**Refractive index and effective hole mass for crystals that contain niobium**

Here are refractive index and effective hole mass for 12 crystals that contain niobium. The calculations used PBEsol and were carried out in VASP.

<table>
<tr><th>crystal</th><th>structure</th><th>long-wavelength refractive index</th><th>hole mass (mₑ)</th></tr>
<tr><td>Na3NbO8</td><td>I-42m</td><td>1.7</td><td>5.2</td></tr>
<tr><td>CsNbO3</td><td>Amm2</td><td>2.0</td><td>2.3</td></tr>
<tr><td>LiNbO3</td><td>C2/m</td><td>2.1</td><td>1.5</td></tr>
<tr><td>Ba3SrTaNbO9</td><td>P3m1</td><td>2.1</td><td>1.7</td></tr>
<tr><td>TaNbIn2O8</td><td>P2</td><td>2.3</td><td>2.0</td></tr>
<tr><td>NbVBi2O8</td><td>I-4m2</td><td>2.3</td><td>0.7</td></tr>
<tr><td>NbAlO4</td><td>P2_12_12</td><td>2.4</td><td>1.5</td></tr>
<tr><td>NbPb2BiO6</td><td>Amm2</td><td>2.5</td><td>0.6</td></tr>
<tr><td>YNbO4</td><td>P-4m2</td><td>2.6</td><td>1.4</td></tr>
<tr><td>NbCu3S4</td><td>P-43m</td><td>2.6</td><td>0.8</td></tr>
<tr><td>KNbO2</td><td>P6_3/mmc</td><td>2.9</td><td>0.5</td></tr>
<tr><td>NbTl3Se4</td><td>I-43m</td><td>3.0</td><td>0.6</td></tr>
</table>

Crystals with a higher refractive index mostly have a smaller effective hole mass. TaNbIn2O8 and LiNbO3 run against this tendency. The refractive index of TaNbIn2O8 is higher, at 2.3 against 2.1. Yet its effective hole mass is larger, at 2.0 mₑ against 1.5 mₑ. YNbO4 and NbVBi2O8 are a further exception. YNbO4 has the higher refractive index, at 2.6 against 2.3. Its effective hole mass is still larger, at 1.4 mₑ against 0.7 mₑ.